Calculated volume per atom and refractive index at 589 nm of crystals that contain copper

The table lists 6 crystals that contain copper. For each, it gives the volume per atom and refractive index at 589 nm. The values were calculated with optPBE-vdW in VASP.

```json
[
  {"crystal": "In4Cu4Se5S3 (Imm2)", "volume per atom (Å³)": 24.4, "refractive index at 589 nm": 2.82},
  {"crystal": "ZnCuAgSiSe4 (I-4)", "volume per atom (Å³)": 23.8, "refractive index at 589 nm": 3.04},
  {"crystal": "CuAgHgSiSe4 (I-4)", "volume per atom (Å³)": 25.4, "refractive index at 589 nm": 2.90},
  {"crystal": "InCuSe2 (P-4m2)", "volume per atom (Å³)": 25.9, "refractive index at 589 nm": 2.80},
  {"crystal": "MgCuAgSiSe4 (I-4)", "volume per atom (Å³)": 24.5, "refractive index at 589 nm": 3.03},
  {"crystal": "CuInS2 (P-4m2)", "volume per atom (Å³)": 22.2, "refractive index at 589 nm": 2.74}
]
```

The refractive index at 589 nm was highest for ZnCuAgSiSe4 (3.04) and lowest for CuInS2 (2.74). In these crystals, the refractive index at 589 nm did not follow the volume per atom in any clear way. The mean refractive index at 589 nm was 2.79 for the 3 crystals that contain indium. It was 2.99 for all other crystals.